Table of densities for crystals that contain oxygen

I used the unnamed code with PBE to calculate the densities of 19 crystals that contain oxygen. The table collects the results. Unlike the other columns, the mean atomic mass comes from the formula, not from the calculations.

| crystal | structure | mean atomic mass (u) | density (g/cm³) |
|---|---|---|---|
| Co2O3 | R-3c | 33.17 | 6.4 |
| Ga2O3 | C2/m | 37.49 | 5.7 |
| LiInO | P-42m | 45.92 | 4.4 |
| Na2CoSnO4 | C2/m | 35.95 | 5.1 |
| Ba3SrZr4O12 | Im-3m | 52.82 | 5.9 |
| Ti2NbPbO6 | P4/mmm | 49.18 | 6.8 |
| Li4MnCo3O8 | R-3m | 24.22 | 4.8 |
| BaHfTi2O6 | R32 | 50.75 | 6.7 |
| CdNi3Ge4O8 | Pm | 44.19 | 5.1 |
| V2MnCuO7 | C2 | 30.21 | 3.9 |
| Sr3ZrNb2O9 | P-3m1 | 45.59 | 5.5 |
| Al4Si2GeSnO14 | Cm | 26.34 | 3.9 |
| CdO | wurtzite | 64.20 | 6.3 |
| LaScO3 | P3m1 | 46.37 | 5.4 |
| SrRuO3 | Pnma | 47.34 | 6.3 |
| ZnCdO2 | P-6m2 | 52.45 | 6.2 |
| Hf2TiSnO8 | P2 | 54.30 | 6.6 |
| Ba2CoMoO6 | Fm-3m | 52.55 | 6.5 |
| LaRhO3 | R-3c | 57.96 | 7.6 |

In most pairs of crystals, the one with the higher density also has the higher mean atomic mass. The tendency does not hold for Co2O3 and LaScO3. The density of Co2O3 is higher (6.4 g/cm³ against 5.4 g/cm³), but its mean atomic mass (33.17 u) is lower than that of LaScO3 (46.37 u). Although the atoms of LaScO3 are heavier than those of Co2O3, LaScO3 has the lower density, because its volume per atom is 14.2 Å³ compared with 8.7 Å³. In density, Co2O3 and CdO are almost equal, at 6.4 g/cm³ and 6.3 g/cm³. In mean atomic mass they are not, at 33.17 u and 64.20 u.

Because PBE usually overestimates volumes slightly, the densities given here are likely slightly below measured values.